Calculated work function and density of states near the Fermi level for films with (0001) faces

The values of work function and density of states near the Fermi level below were calculated, not measured. They cover 8 films with (0001) faces and were obtained with PBEsol in VASP 6.6.1.

\begin{tabular}{lrrrr}
\hline
crystal & crystal structure & film & work function (eV) & DOS within 0.2 eV of the Fermi level (states/eV per atom) \\
\hline
Y(0001) & – & 11 Å, Y at the surface & 3.316 & 2.4 \\
Sc(0001) & hcp & 7.6 Å & 3.519 & 2.6 \\
ZrTi3(0001) & P6\_3/mmc & 4.7 Å & 3.858 & 1.6 \\
TaWSi4(0001) & – & 9 Å, Ta at the surface & 3.944 & 0.7 \\
Sb(0001) & R-3m & 14.7 Å & 4.251 & 0.1 \\
SnSb(0001) & – & 7 Å, Sn at the surface & 4.395 & 0.8 \\
Ga(0001) & – & 12 Å, Ga at the surface & 4.504 & 0.5 \\
TeSe(0001) & – & 8 Å, Se at the surface & 5.072 & 0.5 \\
\hline
\end{tabular}

The work function ranges from 3.316 eV for Y(0001) to 5.072 eV for TeSe(0001). Crystals with a larger work function mostly have a lower density of states near the Fermi level. The tendency does not hold for Ga(0001) and Sb(0001). Ga(0001) has a larger work function (4.504 eV vs. 4.251 eV). Its density of states near the Fermi level is nonetheless higher (0.5 states/eV per atom vs. 0.1 states/eV per atom).